Listed below are the longitudinal speed of sound, formation energy, minimum direct gap and transverse speed of sound of 6 crystals that contain indium. All values were calculated with r2SCAN in the unnamed plane-wave code.

\begin{tabular}{lrrrrr}
\hline
crystal & structure & longitudinal speed of sound (km/s) & formation energy (eV/atom) & minimum direct gap (eV) & transverse speed of sound (km/s) \\
\hline
AlGa2In3Sb6 & C222 & 3.97 & -0.230 & 0.31 & 2.25 \\
AlGaInAs3 & P6\_3mc & 4.90 & -0.454 & 0.59 & 2.78 \\
AlGaInAs3 & Cm & 4.95 & -0.484 & 1.05 & 2.83 \\
GaInAsP & I2\_12\_12\_1 & 4.99 & -0.422 & 0.99 & 2.84 \\
TaInO4 & P2/c & 5.96 & -2.631 & 4.45 & 3.04 \\
AlGa2InO6 & P-3m1 & 7.34 & -2.213 & 2.95 & 3.70 \\
\hline
\end{tabular}

- AlGa2In3Sb6 has the highest formation energy in the table (−0.230 eV/atom), and TaInO4 has the lowest formation energy (−2.631 eV/atom).
- In general, the minimum direct gap is smaller for crystals whose formation energy is higher.
- Against this tendency, GaInAsP has a higher formation energy than AlGaInAs3 (P6_3mc) (−0.422 eV/atom and −0.454 eV/atom) and still a larger minimum direct gap (0.99 eV and 0.59 eV).
- Averaged over the 3 crystals that contain arsenic, the formation energy is −0.453 eV/atom. The remaining crystals average −1.691 eV/atom.